# Table: Drude plasma energy, elastic constant C13, basal-plane product of resistivity and mean free path and elastic constant C11 for crystals that contain arsenic

The table lists Drude plasma energy, elastic constant C13, basal-plane product of resistivity and mean free path and elastic constant C11 for 6 crystals that contain arsenic, calculated with PBEsol in the unnamed plane-wave code.

```
crystal	structure	Drude plasma energy (eV)	C13 (GPa)	basal-plane product of resistivity and mean free path (×10⁻¹⁶ Ω m²)	C11 (GPa)
TaAs2	I4/mmm	8.3	90	7.370	273.0
SrRhAs	P6_3/mmc	4.9	41	8.094	166.4
HfTiAsC	P4/mmm	4.9	50	13.600	281.7
Ga2SbAsN2	P3m1	3.0	42	24.339	146.0
Nb2AsP	P-6m2	2.1	150	63.094	263.0
Ta2AsP	P-6m2	2.0	160	69.758	288.3
```

The elastic constant C11 ranges from 146.0 GPa for Ga2SbAsN2 to 288.3 GPa for Ta2AsP. Across the table, elastic constants C13 and elastic constants C11 mostly rise together. Not every pair follows the rule. The elastic constant C13 of Nb2AsP is higher than that of HfTiAsC, 150 GPa against 50 GPa, yet its elastic constant C11, 263.0 GPa, is lower than that of HfTiAsC, 281.7 GPa.